**Films that contain niobium: work function and density of states near the Fermi level**

The following table holds 14 films that contain niobium. For each of them the work function and density of states near the Fermi level were calculated with RPBE, and the program used was GPAW 26.7.0. The crystal structures used here had been relaxed beforehand with PBEsol.

\begin{tabular}{lrrrr}
\hline
crystal & crystal structure & film & work function (eV) & DOS within 0.2 eV of the Fermi level (states/eV per atom) \\
\hline
Ta4Nb2C3(10-10) & – & 8 Å, Nb at the surface & 3.12 & 0.7 \\
Zr5Ti3Nb2(100) & – & 8 Å, Nb at the surface & 3.29 & 1.3 \\
TiNb3C4(110) & – & 13 Å, Ti at the surface & 3.42 & 0.4 \\
NbN(10-10) & – & 10 Å, Nb at the surface & 3.47 & 0.5 \\
NbC(110) & rock salt & 12.6 Å & 3.70 & 0.4 \\
Ta3Nb2N5(11-20) & – & 7 Å, Nb at the surface & 3.87 & 0.5 \\
TaNb3N4(10-10) & – & 10 Å, Ta at the surface & 3.91 & 0.5 \\
Nb3VC4(110) & – & 13 Å, V at the surface & 4.09 & 0.5 \\
Nb2AsP(010) & Imm2 & 5.1 Å & 4.29 & 0.9 \\
NbMoAs2(10-10) & P-3m1 & 5.8 Å & 4.52 & 0.9 \\
Nb3WC4(110) & – & 13 Å, W at the surface & 4.57 & 0.4 \\
Ti3Nb3Se2O10(100) & – & 10 Å, Se at the surface & 4.93 & 0.5 \\
NbPt2(001) & Immm & 12.7 Å & 5.08 & 0.9 \\
Ti3Nb3S2O10(100) & – & 10 Å, S at the surface & 5.22 & 0.5 \\
\hline
\end{tabular}

If we sort the crystals by density of states near the Fermi level, their work function follows no clear pattern. The work function is largest for Ti3Nb3S2O10(100), at 5.22 eV, and smallest for Ta4Nb2C3(10-10), at 3.12 eV. The 3 crystals that contain tantalum have a mean work function of 3.63 eV, the others one of 4.23 eV.